### Net spin moment per atom and density of states near the Fermi level across films that contain iron

The table collects r2SCAN results from VASP for the net spin moment per atom and density of states near the Fermi level of 10 films that contain iron. Before these calculations, the crystal structures are relaxed with PBEsol.

| crystal | crystal structure | film | net moment per atom (μB) | DOS within 0.2 eV of the Fermi level (states/eV per atom) |
|---|---|---|---|---|
| Mn2Fe5Si7(110) | – | 14 Å, Mn at the surface | 0.4 | 0.2 |
| Fe2Co2NiPt(010) | Amm2 | 7.3 Å | 1.8 | 0.7 |
| FePt2Ru(110) | – | 8 Å, Ru at the surface | 1.4 | 0.7 |
| Fe2As(001) | P4/nmm | 11.6 Å | 1.7 | 0.6 |
| FeB4(001) | Pnnm | 6.0 Å | 0.1 | 0.2 |
| FeB(001) | Cmcm | 7.4 Å | 0.9 | 0.5 |
| AlFe3(110) | Fm-3m | 6.0 Å | 1.9 | 0.6 |
| Mn3Fe4(0001) | R-3m | 5.6 Å | 3.1 | 0.8 |
| Fe4Ni(110) | I4/m | 8.9 Å | 2.5 | 0.8 |
| FeNiB2(010) | Pmc2_1 | 3.9 Å | 0.5 | 0.4 |

Averaged over the 3 crystals that contain boron, the density of states near the Fermi level is 0.4 states/eV per atom, compared with 0.6 states/eV per atom for the rest. A higher density of states near the Fermi level largely goes together with a larger net spin moment per atom, though not for every pair of crystals. The tendency does not hold for FePt2Ru(110) and AlFe3(110). With a density of states near the Fermi level of 0.7 states/eV per atom, FePt2Ru(110) exceeds AlFe3(110) (0.6 states/eV per atom) in this respect, but its net spin moment per atom of 1.4 μB is smaller than that of AlFe3(110), which is 1.9 μB.